# A table of films with (11-20) faces with their electron affinity, mean nearest-neighbour distance, surface energy and ionisation energy

The table below listed the electron affinity, mean nearest-neighbour distance, surface energy and ionisation energy of 11 films with (11-20) faces, all calculated with PBE in VASP.

```
crystal	crystal structure	film	electron affinity (eV)	mean nearest-neighbour distance (Å)	surface energy (J/m²)	ionisation energy (eV)
BN(11-20)	wurtzite	5.1 Å	2.6	1.467	2.1	6.6
MgHgS2(11-20)	R3m	4.1 Å	3.6	2.397	0.2	6.1
KNaCl2(11-20)	R-3m	6.4 Å	1.7	2.863	0.3	5.8
HgSe(11-20)	wurtzite	6.6 Å	4.6	2.649	0.1	5.6
ZnGeN2(11-20)	R3m	8.1 Å	5.1	1.865	1.1	5.5
MgCd3Te2Se2(11-20)	P3m1	11.3 Å	4.0	2.682	0.2	5.4
Al2Ga2SbAs3(11-20)	R3m	10.4 Å	4.3	2.499	0.5	4.9
MgZnO2(11-20)	P-6m2	7.0 Å	3.6	1.978	1.0	4.9
AgBiS2(11-20)	R-3m	8.1 Å	3.8	2.478	0.3	4.8
TiSiC2(11-20)	P3m1	8.1 Å	3.3	1.885	1.8	4.3
K2Pb2SbP(11-20)	P3m1	4.4 Å	2.7	2.926	0.3	3.5
```

On the whole, the surface energy was lower where the mean nearest-neighbour distance was larger. For K2Pb2SbP(11-20) compared with HgSe(11-20), the tendency was reversed. The mean nearest-neighbour distance was 2.926 Å against 2.649 Å, while the surface energy was 0.3 J/m² against 0.1 J/m², so K2Pb2SbP(11-20) had the larger mean nearest-neighbour distance and still the higher surface energy. The surface energy was highest for BN(11-20) and lowest for HgSe(11-20), with values of 2.1 J/m² and 0.1 J/m².